For 13 crystals that contain sulfur I calculated the band gaps with PBEsol, using FLEUR. The results are in the table. Structure relaxation was done earlier, with HSE06. Mean atomic mass is taken from the formula and is not an output of the runs.

```
crystal,mean atomic mass (u),band gap (eV)
GeS2 (I-42d),45.6,2.613
ZnS (P6_3mc),48.7,1.950
AlGaTeS2 (Imm2),57.7,1.949
AgGaS2 (P3m1),60.4,0.789
AlGa2Cu3S6 (C2/m),45.8,0.732
ScAgS2 (P-42_1m),54.2,0.705
GaCuS2 (R-3m),49.3,0.536
PbS2 (Fd-3m),90.4,0.432
GaCuSeS (Cc),61.1,0.426
Cu2HgSiS4 (I-42m),60.5,0.417
In2S3 (R-3c),65.2,0.399
Ga2CuPS2 (I-4m2),49.7,0.364
PbS (rock salt),119.6,0.318
```

- GeS2 has the largest band gap in the table, 2.613 eV, and PbS has the smallest band gap, 0.318 eV.
- Sorting by band gap roughly reverses the order by mean atomic mass, since larger band gaps tend to come with lower mean atomic masses.
- One pair that does not fit is PbS2 (band gap 0.432 eV, mean atomic mass 90.4 u) and Ga2CuPS2 (band gap 0.364 eV, mean atomic mass 49.7 u). The band gap of PbS2 is larger, and still its mean atomic mass is higher.

These are calculated results only. They do not show whether all the crystals can be made, and some have never existed except on paper.